## Calculated bulk modulus and volume per atom of crystals of three elements

This table brings together the bulk modulus and volume per atom of 11 crystals of three elements. The numbers come from calculations with PBEsol in GPAW.

| crystal | structure | bulk modulus (GPa) | volume per atom (Å³) |
|---|---|---|---|
| AlFe2Mo | Heusler | 244.5 | 12.2 |
| CaZn3O4 | P3m1 | 119.6 | 13.0 |
| GaInTe2 | P4/mmm | 52.7 | 26.8 |
| Lu2HfB6 | R-3m | 213.4 | 10.5 |
| ZnCd3Se4 | P-43m | 55.9 | 26.5 |
| In2AsP | I-42d | 62.3 | 26.6 |
| Pb4SeS3 | Pm-3m | 57.0 | 26.4 |
| MgPdBi | half-Heusler | 80.2 | 22.2 |
| GaAlAs2 | Pmn2_1 | 71.6 | 23.0 |
| Si7Ge8Sn | P-4m2 | 77.7 | 22.2 |
| GeSnO3 | cubic perovskite | 171.4 | 12.8 |

GaInTe2 stands out with the largest volume per atom in the table (26.8 Å³), and Lu2HfB6 has the smallest volume per atom (10.5 Å³). The volume per atom and the bulk modulus pull in opposite directions. A larger volume per atom usually means a lower bulk modulus. Not every crystal fits, though. AlFe2Mo has a volume per atom of 12.2 Å³ against 10.5 Å³ for Lu2HfB6, but its bulk modulus, at 244.5 GPa, is higher than the 213.4 GPa of Lu2HfB6.